### Calculated volume per atom and shear modulus for crystals of space group Cm that contain selenium

This log entry collects the volume per atom and shear modulus of 10 crystals of space group Cm that contain selenium, calculated at the rVV10 level in the unnamed code.

```
crystal      volume per atom (Å³)  shear modulus (GPa)
Ga4Se3S                     24.81                   18
Ga4Te2SeS                   27.86                   15
Bi2TeSe2                    32.46                   16
PtSeS                       20.48                   33
GeSnPb6Se8                  31.46                   13
W4TeSe7                     22.06                   33
Ga4SeS3                     23.17                   20
Sc3BiTe2Se4                 27.98                   20
HfSeS                       24.33                   24
Ga2SeS                      24.01                   19
```

The largest volume per atom in the table belongs to Bi2TeSe2 (32.46 Å³), the smallest volume per atom to PtSeS (20.48 Å³). Crystals with a higher shear modulus tend to have a smaller volume per atom, though not in every case. Compared with Ga4Se3S, Sc3BiTe2Se4 has a higher shear modulus, 20 GPa against 18 GPa, and nevertheless a larger volume per atom, 27.98 Å³ against 24.81 Å³.